Table of density, lattice parameter b and lattice parameter c for crystals of space group Imm2 that contain germanium

Calculations with HSE06 in the unnamed plane-wave code give the density, lattice parameter b and lattice parameter c of the 10 crystals of space group Imm2 that contain germanium shown in the table.

```
crystal,density (g/cm³),b (Å),c (Å)
W4Si3Ge5,11.411,9.26,8.03
Ge5Sn,5.377,12.37,5.84
Zr3Mn3Ir3SiGe2,11.257,13.06,6.16
Zr3Mn3Ir3Si2Ge,10.969,13.01,6.14
Ge5C,5.561,11.27,5.32
W4SiGe7,11.938,9.34,8.11
Ag2GeTeS2,5.198,12.07,6.15
W4Si7Ge,10.254,9.11,7.84
Cu2GeSe3,5.529,11.78,5.62
SiGe5,4.830,11.96,5.64
```

A higher density mostly goes with a larger lattice parameter c in this table. Compare Ge5C and Ag2GeTeS2: the density is 5.561 g/cm³ for Ge5C and 5.198 g/cm³ for Ag2GeTeS2, so Ge5C has the higher density. Its lattice parameter c, however, is smaller: 5.32 Å against 6.15 Å. Reading down the density column, the highest value is that of W4SiGe7, 11.938 g/cm³, and the lowest value is that of SiGe5, 4.830 g/cm³. Split the table into the 6 crystals that contain silicon and the rest. The mean density is 10.110 g/cm³ for the first group and 5.416 g/cm³ for the second. W4Si3Ge5 and Zr3Mn3Ir3SiGe2 have nearly the same density, 11.411 g/cm³ and 11.257 g/cm³, but clearly different lattice parameters c: 8.03 Å and 6.16 Å.